The table below lists the longitudinal speed of sound and Debye temperature of 11 crystals of two elements, all calculated with BLYP in SIESTA 5.4.2.

| crystal | longitudinal speed of sound (km/s) | elastic Debye temperature (K) |
|---|---|---|
| TiN (rock salt) | 9.770 | 887 |
| ScN (rock salt) | 9.587 | 858 |
| ZrN (rock salt) | 7.776 | 638 |
| WO3 (ReO3 type) | 7.561 | 575 |
| WO3 (P6/mmm) | 7.173 | 555 |
| ScF3 (ReO3 type) | 7.545 | 500 |
| AlNi (CsCl type) | 6.244 | 459 |
| LiMg (CsCl type) | 6.323 | 458 |
| VIr (P4/mmm) | 5.183 | 364 |
| NiSi (P2_13) | 5.576 | 302 |
| YAu (CsCl type) | 3.514 | 199 |

TiN has the highest longitudinal speed of sound in the table at 9.770 km/s, while YAu has the lowest at 3.514 km/s. As a rough rule in this table, the longitudinal speed of sound is higher for crystals whose Debye temperature is higher, although not every pair follows it. The trend breaks for WO3 (P6/mmm) relative to ScF3, where a higher Debye temperature (555 K rather than 500 K) comes with a longitudinal speed of sound that is lower, namely 7.173 km/s rather than 7.545 km/s.